What we had here were 11 crystals of space group Cm that contain phosphorus, and for each of them we calculated the effective electron mass, estimated Vickers hardness and Poisson's ratio with PBE, using the unnamed code.

| crystal | electron mass (mₑ) | estimated Vickers hardness (GPa) | Poisson's ratio |
|---|---|---|---|
| Ga4In2As3P3 | 0.040 | 5.7 | 0.25 |
| AlInSbP | 0.062 | 4.5 | 0.27 |
| GaIn2P3 | 0.062 | 5.4 | 0.26 |
| Al4In2As5P | 0.079 | 5.4 | 0.26 |
| Ga5InP6 | 0.095 | 7.0 | 0.24 |
| Al6Sb3As2P | 0.106 | 5.1 | 0.25 |
| Al3GaSbAs2P | 0.114 | 5.7 | 0.25 |
| Al6Sb3AsP2 | 0.127 | 5.3 | 0.26 |
| Al2Ga4As3P3 | 0.168 | 6.6 | 0.24 |
| Al6SbAs3P2 | 0.176 | 5.8 | 0.26 |
| Al3InSb2P2 | 0.261 | 5.0 | 0.26 |

Al3InSb2P2 stood out with the largest effective electron mass of the set, 0.261 mₑ, and Ga4In2As3P3 with the smallest effective electron mass, 0.040 mₑ. Put side by side, estimated Vickers hardness and effective electron mass showed no clear relation for these crystals. With almost equal estimated Vickers hardnesses (5.7 GPa for Ga4In2As3P3, 5.8 GPa for Al6SbAs3P2), the two still differed clearly in effective electron mass, 0.040 mₑ against 0.176 mₑ. The 8 crystals that contain aluminium had a mean effective electron mass of 0.137 mₑ, compared with 0.066 mₑ for the others.